## Point defects in crystals that contain manganese and their maximum shift of a host atom and outward shift of the neighbours

We have now calculated the maximum shift of a host atom and outward shift of the neighbours for 10 point defects in crystals that contain manganese, using SevenNet-0 in SevenNet 0.13.0, and the results are collected in the table.

```
crystal      crystal structure                                                defect  max. shift of a host atom (Å)  mean outward shift of neighbours (Å)
Mn2CoCuSb2                 R3m            Mn vacancy (4-fold site), cell of 23 atoms                            0.1                                 −0.02
MnNi3               Cu3Au type                          Mn vacancy, cell of 31 atoms                            0.0                                 −0.01
MnCrO4                    Cmmm                   Mn-on-Cr antisite, cell of 24 atoms                            0.0                                 −0.01
MnCr2S4                 spinel                          Mn vacancy, cell of 27 atoms                            0.1                                  0.01
MnB2                    P6/mmm                           B vacancy, cell of 23 atoms                            0.1                                  0.02
Ti8Mn4Be3Os              Pm-3m     Be-on-Mn antisite (site 1 of 2), cell of 32 atoms                            0.1                                  0.05
MgMnO3                     R-3                          Mg vacancy, cell of 39 atoms                            0.2                                  0.08
Ba3Mn2O8                  R-3m            Ba vacancy (6-fold site), cell of 25 atoms                            0.1                                  0.09
MnGeP2Se6                    –             Ge-on-P antisite, sheet, cell of 30 atoms                            0.2                                  0.16
CaMn2Te3                 P-3m1  Te vacancy (next to 3 Ca and 3 Mn), cell of 23 atoms                            0.3                                  0.17
```

None of the other crystals reaches the outward shift of the neighbours of the Te vacancy in CaMn2Te3, which is 0.17 Å, and none goes below that of the Mn vacancy in Mn2CoCuSb2, which is −0.02 Å. On the whole, the maximum shift of a host atom follows the outward shift of the neighbours upward, although some crystals may not fit the trend. A case that breaks the pattern is the Mn vacancy in MnNi3 next to the Mn vacancy in Mn2CoCuSb2. Its outward shift of the neighbours is larger, −0.01 Å compared with −0.02 Å, and still its maximum shift of a host atom is smaller, 0.0 Å compared with 0.1 Å.